**Ionisation energy and minimum direct gap of films that contain germanium**

For each of 7 films that contain germanium, the ionisation energy and minimum direct gap were calculated using BLYP as implemented in VASP, and the results are collected in the following table. The structures employed here were taken from earlier relaxations performed with PBE.

\begin{tabular}{lrrrr}
\hline
crystal & crystal structure & film & ionisation energy (eV) & minimum direct gap (eV) \\
\hline
In2Ge2O7(110) & C2/m & 15.9 Å & 7.256 & 1.627 \\
HfGeO4(100) & Cmmm & 6.6 Å & 7.882 & 1.597 \\
GeSnTeS(010) & Cm & 4.2 Å & 4.623 & 1.350 \\
SiGe5(11-20) & P3m1 & 8.1 Å, H-capped & 4.355 & 1.327 \\
SiGe(010) & Cm & 7.9 Å, H-capped & 4.469 & 1.327 \\
Ge3N4(0001) & P6\_3/m & 6.2 Å & 6.054 & 0.997 \\
Si2Ge(001) & C2/c & 16.2 Å, H-capped & 4.292 & 0.766 \\
\hline
\end{tabular}

The values of ionisation energy span the interval between 4.292 eV, for Si2Ge(001), and 7.882 eV, for HfGeO4(100). Crystals with a higher ionisation energy generally also have a larger minimum direct gap, although the trend is not without exceptions. Ge3N4(0001) and SiGe5(11-20) depart from this trend: Ge3N4(0001) has the higher ionisation energy (6.054 eV against 4.355 eV), yet its minimum direct gap is smaller (0.997 eV against 1.327 eV). The 3 crystals that contain silicon have a mean ionisation energy of 4.372 eV, compared with 6.454 eV for the remainder.